For 9 crystals that contain bismuth we calculated band gaps with HSEsol, using the unnamed code, and collected the results in the table. All structures used here come from a prior relaxation with PBE+D3(BJ). The mean atomic mass needs no calculation, since the formula already fixes it.

| crystal | structure | mean atomic mass (u) | band gap (eV) |
|---|---|---|---|
| LiBiO2 | P4mm | 61.98 | 2.2 |
| CuBiO2 | P4mm | 76.13 | 0.0 |
| VBiP2Br2 | Pm | 80.28 | 0.0 |
| AgBiO2 | P4mm | 87.21 | 1.0 |
| Bi2O3 | Fdd2 | 93.19 | 2.3 |
| Zn2BiBr | R3m | 104.91 | 0.0 |
| BiSbTe2Se | R3m | 132.98 | 0.2 |
| Bi3SbTe6 | Pm | 151.43 | 0.5 |
| Bi2Te3 | R-3m | 160.15 | 0.5 |

In this table, the mean atomic mass and the band gap are not related in any clear way. A mean band gap of 1.4 eV holds for the 4 crystals that contain oxygen, compared with 0.2 eV for the others.